The table below covers 10 point defects in crystals that contain gallium. Its columns give the maximum atomic spin moment and defect formation energy. None of these values was measured. They come from PBE calculations in Quantum ESPRESSO 7.5.

```
crystal	crystal structure	defect	max. spin moment of an atom (μB)	defect formation energy (eV)
Ga3InO6	Cm	Ga vacancy (site 1 of 3), cell of 29 atoms	0.57	8.63
AlGaO3	Cm	Al vacancy (6-fold site), cell of 29 atoms	0.49	11.86
Al2GaN3	Cm	Ga vacancy (site 2 of 2), cell of 23 atoms	0.53	7.03
Al2GaBN4	Aem2	Ga vacancy, cell of 31 atoms	0.40	5.88
GaAlN2	P-4m2	N vacancy, cell of 31 atoms	0.06	4.49
Ga2O3	R-3c	Ga vacancy, cell of 39 atoms	0.42	8.63
GaInO3	R32	In vacancy, cell of 39 atoms	0.45	7.34
Ga2CdS4	I-4	Cd vacancy, cell of 34 atoms	0.22	3.92
GaN	zinc blende	N interstitial, cell of 33 atoms	0.28	4.84
GaInCu2O4	Pmma	Ga vacancy, cell of 31 atoms	0.24	6.16
```

The Al vacancy in AlGaO3 has the highest defect formation energy in the table, at 11.86 eV. The Cd vacancy in Ga2CdS4 has the lowest defect formation energy, at 3.92 eV. Crystals with a higher defect formation energy tend to have a larger maximum atomic spin moment as well. Compare the Ga vacancy in Ga2O3 with the Ga vacancy in Al2GaN3. The defect formation energy is 8.63 eV for the Ga vacancy in Ga2O3 and 7.03 eV for the Ga vacancy in Al2GaN3. By the tendency, you would expect the opposite of what we find: the maximum atomic spin moment of the Ga vacancy in Ga2O3 is smaller, 0.42 μB against 0.53 μB. Among the crystals that contain oxygen, 5 in all, the mean defect formation energy is 8.52 eV. Among the others it is 5.23 eV. We treat the defects as neutral. Atoms added or removed are exchanged with the pure elements, and the energies are given on that basis.